## Calculated formation energy and volume per atom of crystals of space group P4/mmm

With VASP, the formation energy and volume per atom were computed at the PBE level for 16 crystals of space group P4/mmm, which are collected in the following table.

| crystal | formation energy (eV/atom) | volume per atom (Å³) |
|---|---|---|
| Rb2Sn2H5Br | -0.13 | 22.83 |
| GaTlBi2 | 0.07 | 29.64 |
| K2TaBiO6 | -1.86 | 14.22 |
| KZr2BiSe6 | -0.82 | 29.03 |
| Pb2SbI | -0.16 | 36.25 |
| Al2Fe | -0.31 | 15.36 |
| CaCu2PbSe4 | -0.55 | 24.04 |
| SrFeC2N | 0.92 | 12.66 |
| GaCu6Pt | -0.11 | 12.85 |
| PrLuSn6 | -0.47 | 26.31 |
| Si2GeSn | 0.40 | 20.47 |
| CsScHf2O6 | -2.90 | 13.92 |
| TiRuPb2O6 | -1.63 | 12.52 |
| La2Y2Bi3Sb | -1.02 | 33.84 |
| Ba3MgP2O | -1.26 | 32.65 |
| HfNbCN | -1.16 | 11.51 |

When the crystals are ordered by formation energy, the values of the volume per atom show no clear trend. When the table is divided into the 4 crystals that contain oxygen and the rest, mean values of the formation energy of -1.91 eV/atom and -0.28 eV/atom are found. Among the listed crystals, the formation energy of SrFeC2N is highest and that of CsScHf2O6 is lowest, with 0.92 eV/atom and -2.90 eV/atom respectively.